## Data set of crystals that contain arsenic: formation energy, density and volume per atom

The formation energy, density and volume per atom listed here for 10 crystals that contain arsenic are calculated values. We obtained them with r2SCAN+D3(BJ)-ATM in the unnamed code. No calculation went into the mean atomic mass. It is derived from the formula of each crystal.

| crystal | formation energy (eV/atom) | density (g/cm³) | volume per atom (Å³) | mean atomic mass (u) |
|---|---|---|---|---|
| AlIn5Sb4As2 (Cm) | −0.26 | 5.5 | 31.4 | 103 |
| Ga4In4BiSb3As4 (R3m) | −0.26 | 5.8 | 28.7 | 101 |
| In2AgAsSe2 (I-4m2) | −0.46 | 5.7 | 27.9 | 95 |
| AlGa5In2As8 (I-4m2) | −0.43 | 5.2 | 23.9 | 75 |
| Al2Ga2InAs5 (Imm2) | −0.48 | 4.8 | 23.6 | 68 |
| AlGa2As3 (Imm2) | −0.50 | 4.8 | 22.5 | 65 |
| Ca3Ag3AsP2 (P-62m) | −0.90 | 5.3 | 20.1 | 65 |
| Ca3Ag3AsP2 (P-62c) | −0.90 | 5.3 | 20.1 | 65 |
| Nb2AsP (Pc) | −0.97 | 7.3 | 16.6 | 73 |
| NbAsO4 (P-1) | −2.20 | 4.7 | 13.5 | 39 |

As a rule, the formation energy is higher where the volume per atom is larger. This is a tendency, not a strict law. In2AgAsSe2 and AlGa5In2As8 are an example where the tendency fails: the volume per atom of In2AgAsSe2 is larger (27.9 Å³ against 23.9 Å³), and still its formation energy, −0.46 eV/atom, is lower than the −0.43 eV/atom found for AlGa5In2As8. Averaging the volume per atom over the 5 crystals that contain indium gives 27.1 Å³. The same average over the other crystals gives 18.6 Å³. The largest volume per atom here is that of AlIn5Sb4As2, 31.4 Å³, and the smallest is that of NbAsO4, 13.5 Å³.